Below are the density of states near the Fermi level and mean nearest-neighbour distance of 7 films with (010) faces. All values come from PBE calculations run in GPAW.

```
crystal        crystal structure    film  DOS within 0.2 eV of the Fermi level (states/eV per atom)  mean nearest-neighbour distance (Å)
NbMn(010)                   Cmmm   9.0 Å                                                       1.08                                 2.57
PtSi(010)                   Pnma   3.6 Å                                                       0.60                                 2.46
FeCo(010)                   Cmmm  16.2 Å                                                       0.88                                 2.44
PdPtSiGe(010)             Pmc2_1   6.2 Å                                                       0.52                                 2.41
NiPtSi2(010)              Pmn2_1  10.8 Å                                                       0.35                                 2.35
CoCuSi2(010)              Pmc2_1  17.3 Å                                                       0.45                                 2.31
TaVO4(010)                  Cmmm  13.5 Å                                                       0.54                                 1.97
```

Of the crystals in the table, NbMn(010) has the largest mean nearest-neighbour distance, at 2.57 Å, and TaVO4(010) has the smallest mean nearest-neighbour distance, at 1.97 Å. Crystals with a larger mean nearest-neighbour distance tend to have a higher density of states near the Fermi level as well, though not without exception. The tendency does not hold for NiPtSi2(010) and TaVO4(010). Although NiPtSi2(010) has a larger mean nearest-neighbour distance (2.35 Å against 1.97 Å), its density of states near the Fermi level is lower (0.35 states/eV per atom against 0.54 states/eV per atom).